For 11 crystals that contain arsenic, the elastic constant C44 and density given here were obtained from PBE+D3(BJ) calculations carried out with CP2K.

\begin{tabular}{lrr}
\hline
crystal & C44 (GPa) & density (g/cm³) \\
\hline
Cd2AsCl (P3m1) & 5.1 & 4.8 \\
MgTl2As2 (R-3m) & 6.5 & 7.2 \\
CaAgAs (P6\_3/mmc) & 29.8 & 5.7 \\
CdSnAs2 (I-42d) & 30.6 & 5.5 \\
Al3As2P (P3m1) & 38.4 & 3.3 \\
Al2AsP (R3m) & 39.7 & 3.1 \\
Al3AsP2 (P3m1) & 40.8 & 2.9 \\
Al5Sb3As2 (I-4m2) & 43.1 & 4.1 \\
LiAsO2 (R-3m) & 45.1 & 4.5 \\
Al3As2P (I-4m2) & 56.9 & 3.3 \\
Al4AsP3 (P-43m) & 61.4 & 2.7 \\
\hline
\end{tabular}

In general, a higher density goes along with a lower elastic constant C44 in this set. LiAsO2 and Al2AsP go against this: LiAsO2 has the higher density of the two (4.5 g/cm³ against 3.1 g/cm³), yet its elastic constant C44 is higher (45.1 GPa against 39.7 GPa). A further exception concerns Al3As2P (I-4m2) and Al3AsP2: Al3As2P (I-4m2) has the higher density of the two, 3.3 g/cm³ against 2.9 g/cm³, yet its elastic constant C44 is higher than that of Al3AsP2, with 56.9 GPa compared with 40.8 GPa.